### Results for crystals of three elements: volume per atom and formation energy

This table holds calculated volume per atom and formation energy for 14 crystals of three elements. The calculations used MACE-MPA-0 and were run in MACE. The mean atomic mass in the table is not a result of the calculations. It follows from the formula of each crystal.

\begin{tabular}{lrrrr}
\hline
crystal & structure & mean atomic mass (u) & volume per atom (Å³) & formation energy (eV/atom) \\
\hline
AlHO2 & Pa-3 & 15.0 & 6.95 & -2.29 \\
TiAlN & P31m & 29.6 & 11.52 & -0.92 \\
TiGeO4 & I-4m2 & 30.7 & 11.41 & -2.46 \\
ZrTi3N4 & Pmmm & 36.4 & 10.33 & -1.72 \\
HfTi3O8 & I-42m & 37.5 & 10.61 & -3.22 \\
TaNb3O10 & P1 & 44.3 & 12.71 & -2.79 \\
Ga5InN6 & Cm & 45.6 & 12.29 & -0.42 \\
Zn2CdS3 & I-4m2 & 56.6 & 22.07 & -0.75 \\
SrAlGe & P-6m2 & 62.4 & 25.64 & -0.47 \\
Si3Ge7Sn2 & P3m1 & 69.2 & 24.50 & 0.06 \\
CoNi2Pd & C2/m & 70.7 & 12.23 & 0.06 \\
MgSiSb2 & R3m & 74.0 & 31.78 & 0.07 \\
GdAl3Au & I4mm & 87.0 & 19.81 & -0.60 \\
NiPt2Ge2 & Amm2 & 118.8 & 15.44 & -0.38 \\
\hline
\end{tabular}

The mean atomic mass and the volume per atom tend to move together in this set: crystals with a higher mean atomic mass usually have a larger volume per atom. Against this trend, NiPt2Ge2 has a volume per atom of 15.44 Å³, which is smaller than the 25.64 Å³ of SrAlGe, although its mean atomic mass of 118.8 u is higher than the 62.4 u of SrAlGe.